Crystals that contain arsenic: minimum direct gaps

For 13 crystals that contain arsenic, the minimum direct gaps were calculated with TASK using GPAW 26.7.0. The results are collected in the following table. The geometries were not relaxed in these calculations but taken from an earlier relaxation with PBE. The column for mean atomic mass requires no calculation of the kind described above. It is determined by the formula.

```
crystal              mean atomic mass (u)  minimum direct gap (eV)
CeAg2As2 (P-3m1)                   101.14                     0.68
MgSiAs2 (Pna2_1)                    50.56                     2.56
InAs (zinc blende)                  94.87                     0.39
Al3Sb2As (P3m1)                     66.56                     1.37
SrIn2As2 (P6_3/mmc)                 93.42                     0.37
AlGa2As3 (P3m1)                     65.20                     1.54
B3Sb2As (P3m1)                      58.48                     0.89
AlGaIn2As2P2 (Pm)                   67.27                     1.50
BAs (wurtzite)                      42.87                     2.56
CaIn2As2 (P6_3/mmc)                 83.91                     0.63
Mg2AsCl (R3m)                       39.75                     1.98
Ga3SbAs2 (Cm)                       80.13                     0.22
AlAs (zinc blende)                  50.95                     3.48
```

On the whole, the mean atomic mass is lower where the minimum direct gap is larger, though the tendency is not strict. Comparing CeAg2As2 with Ga3SbAs2 gives a counterexample. The minimum direct gap is larger for CeAg2As2 (0.68 eV against 0.22 eV), while the mean atomic mass is higher (101.14 u against 80.13 u). The same departure is seen for AlAs relative to Mg2AsCl. Although AlAs has the larger minimum direct gap (3.48 eV against 1.98 eV for Mg2AsCl), its mean atomic mass, 50.95 u, is higher than that of Mg2AsCl, which is 39.75 u. For the 4 entries that contain indium, the minimum direct gap averages 0.72 eV. The remaining entries average 1.70 eV. AlAs shows the largest minimum direct gap, 3.48 eV, whereas Ga3SbAs2 shows the smallest, 0.22 eV.